# Minimum direct gaps computed for crystals of two elements

The unnamed code was used to calculate the minimum direct gaps of 9 crystals of two elements with HSE12, and the results were entered in the table. Structural relaxation had been carried out earlier with a different method, r2SCAN. Unlike the other columns, the mean atomic mass was derived from the formula rather than calculated.

```
crystal          minimum direct gap (eV)  mean atomic mass (u)
CdO (rock salt)                     2.70                    64
Al2Ru (Fddd)                        1.92                    52
SnO2 (Pbcn)                         3.67                    50
CaO (rock salt)                     6.26                    28
CaO2 (I4/mmm)                       5.63                    24
AlN (wurtzite)                      6.05                    20
AlN (rock salt)                     7.77                    20
AlN (R3m)                           6.01                    20
AlN (NiAs type)                     7.18                    20
```

The largest minimum direct gap was calculated for AlN (rock salt), at 7.77 eV, and the smallest minimum direct gap for Al2Ru, at 1.92 eV. The table showed a tendency for crystals of higher mean atomic mass to have a smaller minimum direct gap. The tendency did not hold for CaO and AlN (R3m). With a higher mean atomic mass (28 u against 20 u), CaO nevertheless had the larger minimum direct gap of the two (6.26 eV against 6.01 eV). Divided into the 4 crystals that contain nitrogen and the remaining ones, the table gave mean values of minimum direct gap of 6.75 eV and 4.04 eV.